## Overview of outward shift of the neighbours, maximum shift of a host atom and defect formation energy in point defects in crystals that contain gallium

The table lists the outward shift of the neighbours, maximum shift of a host atom and defect formation energy of 14 point defects in crystals that contain gallium, calculated with PET-OMat-S+D3(BJ) in UPET.

```
crystal	crystal structure	defect	mean outward shift of neighbours (Å)	max. shift of a host atom (Å)	defect formation energy (eV)
Al5GaSb6	P3m1	Sb vacancy (site 4 of 6), cell of 47 atoms	-0.538	1.1	2.80
Ga2AsP	R3m	Ga vacancy (next to 3 As and 1 P), cell of 27 atoms	-0.331	0.4	3.15
GaAlAs2	C2	Ga vacancy (site 2 of 2), cell of 35 atoms	-0.311	0.3	3.42
GaTlSeS	P3m1	Se vacancy (next to 3 Tl), cell of 31 atoms	-0.211	1.0	0.96
Y6AlGaC2	Fm-3m	Ga-on-Y antisite, cell of 30 atoms	-0.112	0.2	1.53
AlGa5N6	Cm	N vacancy (site 6 of 6), cell of 23 atoms	-0.064	0.1	3.10
Ga2TeSe	P3m1	Ga vacancy (site 1 of 8), cell of 47 atoms	-0.062	0.4	2.56
Ga4TeSe2S	P3m1	Se-on-Te antisite, cell of 32 atoms	-0.049	0.0	-0.73
GaInAs2	P3m1	As-on-In antisite (site 2 of 2), cell of 32 atoms	-0.031	0.1	1.37
Ga2CdO4	spinel	Cd vacancy, cell of 27 atoms	0.030	0.1	5.48
AlGa5As6	R3	As-on-Ga antisite (site 1 of 3), cell of 24 atoms	0.129	0.1	2.00
Ga2In2TeSe3	Cm	In-on-Ga antisite (next to 1 Ga and 3 Se), +1% biaxial strain in the (100) plane, cell of 32 atoms	0.156	0.2	-0.03
Ga2SeS	P6_3mc	Se-on-Ga antisite (next to 1 Ga and 3 Se), −1.5% biaxial strain in the (0001) plane, cell of 32 atoms	0.232	1.2	2.22
Ga3AlN4	Cm	Al vacancy (site 1 of 2), cell of 31 atoms	0.234	0.3	9.38
```

In this table, defect formation energy and maximum shift of a host atom show no clear relation. For the 3 crystals that contain tellurium, the mean defect formation energy comes to 0.60 eV. The remaining crystals average 3.22 eV. The highest defect formation energy in the table belongs to the Al vacancy in Ga3AlN4 (9.38 eV), the lowest to the Se-on-Te antisite in Ga4TeSe2S (-0.73 eV). Each defect is neutral, and its energy is defined by exchange of atoms with the pure elements.